Using the unnamed code with r2SCAN+SOC, we computed distance to the site's neighbours, gap between filled and empty levels and change in volume per atom for 7 point defects in crystals that contain indium. The values follow.

```json
[
  {"crystal": "InS", "crystal structure": "Pnnm", "defect": "25% Te", "mean distance to neighbours (Å)": 2.73, "gap between filled and empty levels (eV)": 0.00, "change in volume (%)": -6.1},
  {"crystal": "InN", "crystal structure": "wurtzite", "defect": "Hf-doped, cell of 36 atoms", "mean distance to neighbours (Å)": 2.07, "gap between filled and empty levels (eV)": 0.00, "change in volume (%)": 0.3},
  {"crystal": "Ga4InCu3O8", "crystal structure": "Pmm2", "defect": "Pb-doped, cell of 32 atoms", "mean distance to neighbours (Å)": 2.20, "gap between filled and empty levels (eV)": 0.00, "change in volume (%)": 5.4},
  {"crystal": "AgInTe2", "crystal structure": "P-4m2", "defect": "Ga-doped, cell of 32 atoms", "mean distance to neighbours (Å)": 2.67, "gap between filled and empty levels (eV)": 0.05, "change in volume (%)": -1.3},
  {"crystal": "CuInS2", "crystal structure": "I-42d", "defect": "25% Ga", "mean distance to neighbours (Å)": 2.32, "gap between filled and empty levels (eV)": 0.54, "change in volume (%)": -3.1},
  {"crystal": "BaIn2O4", "crystal structure": "P2_1/m", "defect": "Tl-doped, cell of 28 atoms", "mean distance to neighbours (Å)": 2.30, "gap between filled and empty levels (eV)": 2.36, "change in volume (%)": 1.1},
  {"crystal": "In2Si2O7", "crystal structure": "C2/m", "defect": "Sb-doped, cell of 55 atoms", "mean distance to neighbours (Å)": 2.28, "gap between filled and empty levels (eV)": 2.47, "change in volume (%)": 0.7}
]
```

The change in volume per atom and the gap between filled and empty levels show no clear relation in this table. Averaged over the 3 crystals that contain oxygen, the gap between filled and empty levels is 1.61 eV. For the rest it is 0.15 eV.